## Crystals that contain zinc: calculated volume per atom and electronic permittivity

In what follows, 10 crystals that contain zinc are compared by their volume per atom and electronic permittivity, all calculated with PBE in Quantum ESPRESSO.

| crystal | volume per atom (Å³) | electronic relative permittivity |
|---|---|---|
| Zn2CdS3 (Cmc2_1) | 21.921 | 5.98 |
| ZnBeSe2 (P3m1) | 20.399 | 6.51 |
| ZnPtF6 (R-3) | 13.256 | 3.21 |
| ZnBeS2 (P3m1) | 17.258 | 5.54 |
| MgZnSeS (Pmm2) | 23.294 | 5.39 |
| MgZn3O4 (Pm-3m) | 10.026 | 4.92 |
| Mg3ZnO4 (Imm2) | 11.471 | 3.39 |
| MgZnCdS3 (P3m1) | 23.064 | 5.31 |
| ZnBeO2 (P3m1) | 9.548 | 3.85 |
| MgZnTe2 (P-4m2) | 31.911 | 7.11 |

Crystals with a higher electronic permittivity mostly have a larger volume per atom as well. One exception is ZnBeSe2: its electronic permittivity is higher than that of MgZnSeS (6.51 against 5.39), yet its volume per atom, 20.399 Å³, is smaller than that of MgZnSeS, 23.294 Å³. A further exception is found for ZnBeS2 and MgZnCdS3. ZnBeS2 has the higher electronic permittivity (5.54 against 5.31), yet its volume per atom of 17.258 Å³ is smaller than the 23.064 Å³ of MgZnCdS3. Between ZnPtF6 and MgZnTe2 lies the full spread in electronic permittivity, from 3.21 to 7.11. Densities from PBE are usually slightly too low, because the volumes it gives are slightly larger than measured.